**Maximum atomic spin moment and maximum gap near the Fermi level across point defects in crystals that contain oxygen**

Each row is one of 12 point defects in crystals that contain oxygen, with its maximum atomic spin moment and maximum gap near the Fermi level as calculated with r2SCANh in VASP 6.6.1. These calculations start from structures relaxed earlier with another method, namely PBEsol.

| crystal | crystal structure | defect | max. spin moment of an atom (μB) | max. gap near the Fermi level (eV) |
|---|---|---|---|---|
| GeC3O8 | C2 | B-doped, cell of 24 atoms | 0.17 | 5.2 |
| Mg3ZnO4 | R-3m | Zn vacancy, cell of 31 atoms | 0.24 | 4.8 |
| Sc3PO7 | R3m | 14.3% F | 0.24 | 4.5 |
| ZrHfO4 | I4_1/a | Ta-doped, cell of 24 atoms | 0.73 | 4.1 |
| MgCdSn2O6 | R3 | 25% Al | 0.13 | 2.9 |
| Mg2SnO4 | spinel | In-doped, cell of 28 atoms | 0.20 | 2.9 |
| LiCoO2 | R-3m | Li vacancy, cell of 27 atoms | 0.11 | 2.5 |
| Y2TeO6 | R-3 | Y vacancy, cell of 35 atoms | 0.59 | 2.3 |
| Mg2TiO4 | Imma | Mg vacancy (4-fold site), cell of 27 atoms | 0.51 | 1.8 |
| CoAgO2 | P6_3/mmc | Mg-doped, cell of 32 atoms | 0.23 | 1.5 |
| AlGaCu2O4 | P-3m1 | Cd-doped, −3% biaxial strain in the (0001) plane, cell of 32 atoms | 0.19 | 1.2 |
| Li8SnO6 | R-3 | 12.5% Pb | 0.32 | 1.1 |

As for maximum gap near the Fermi level and maximum atomic spin moment, I can't see a clear link between them in these numbers. If we look down the maximum gap near the Fermi level column, B-doped GeC3O8 has the largest maximum gap near the Fermi level, 5.2 eV, while Li8SnO6 with 12.5% Pb has the smallest maximum gap near the Fermi level, 1.1 eV.